**Comparison of minimum direct gap and mean nearest-neighbour distance across crystals of two elements**

For 14 crystals of two elements, we calculated the minimum direct gap and mean nearest-neighbour distance with PW91 in Quantum ESPRESSO 7.5, and the results are collected below. The mean atomic mass is not a calculated result. It follows directly from the chemical formula.

| crystal | minimum direct gap (eV) | mean atomic mass (u) | mean nearest-neighbour distance (Å) |
|---|---|---|---|
| SiO2 (P6_222) | 5.83 | 20.03 | 1.6206 |
| KCl (rock salt) | 5.12 | 37.27 | 3.1757 |
| LiBr (rock salt) | 4.92 | 43.42 | 2.7544 |
| HfO2 (P4_2/nmc) | 4.81 | 70.16 | 2.0606 |
| Y2O3 (P-3m1) | 4.49 | 45.16 | 2.2772 |
| SiC (wurtzite) | 3.97 | 20.05 | 1.8939 |
| Hf3N4 (I-43d) | 1.97 | 84.50 | 2.0585 |
| TiO2 (P4_2/mnm) | 1.85 | 26.62 | 1.9580 |
| Sb2O3 (P-3m1) | 0.85 | 58.30 | 2.2922 |
| SnO2 (P4_2/nmc) | 0.84 | 50.24 | 2.0453 |
| SnO2 (P4_2/mnm) | 0.69 | 50.24 | 2.0888 |
| CdSe (wurtzite) | 0.49 | 95.69 | 2.6753 |
| InP (zinc blende) | 0.39 | 72.90 | 2.5805 |
| HfC (zinc blende) | 0.32 | 95.25 | 2.1909 |

The minimum direct gap ranges from 0.32 eV for HfC up to 5.83 eV for SiO2. On the whole, crystals with a larger minimum direct gap have a lower mean atomic mass, though the trend is not strict. This does not hold for HfO2 and TiO2. The minimum direct gap of HfO2 is larger (4.81 eV against 1.85 eV), but its mean atomic mass of 70.16 u is higher than the 26.62 u of TiO2.